**Films that contain phosphorus: work function, density of states near the Fermi level, maximum atomic spin moment and surface energy**

Below are work function, density of states near the Fermi level, maximum atomic spin moment and surface energy for 7 films that contain phosphorus. The values come from PBEsol calculations run in Quantum ESPRESSO.

| crystal | crystal structure | film | work function (eV) | DOS within 0.2 eV of the Fermi level (states/eV per atom) | max. spin moment of an atom (μB) | surface energy (J/m²) |
|---|---|---|---|---|---|---|
| SrMn2P2(11-20) | P-3m1 | 3.8 Å | 3.42 | 0.67 | 2.65 | 1.16 |
| BaMn2P2(101) | I4/mmm | 10.8 Å | 3.96 | 0.69 | 2.59 | 1.36 |
| Fe2Ni2AsP(11-20) | R-3m | 3.7 Å | 4.62 | 0.61 | 2.09 | 1.52 |
| VNiP(110) | half-Heusler | 5.7 Å | 4.63 | 0.93 | 1.23 | 1.59 |
| FeCo2WP2(100) | Pmn2_1 | 5.4 Å | 4.87 | 0.94 | 1.44 | 2.57 |
| MnP(100) | Pnma | 7.7 Å | 4.92 | 0.85 | 2.04 | 2.90 |
| NbMnP2(10-10) | P-3m1 | 11.3 Å | 4.94 | 0.67 | 2.41 | 1.77 |

- The work function ranges from 3.42 eV for SrMn2P2(11-20) to 4.94 eV for NbMnP2(10-10).
- Mostly, the surface energy is higher in crystals whose work function is larger.
- The tendency does not always hold. For NbMnP2(10-10), the work function is larger than for FeCo2WP2(100) (4.94 eV against 4.87 eV), and still its surface energy is lower (1.77 J/m² against 2.57 J/m²).
- Nearly equal work function (4.92 eV for MnP(100), 4.94 eV for NbMnP2(10-10)) comes here with clearly different surface energy, 2.90 J/m² against 1.77 J/m².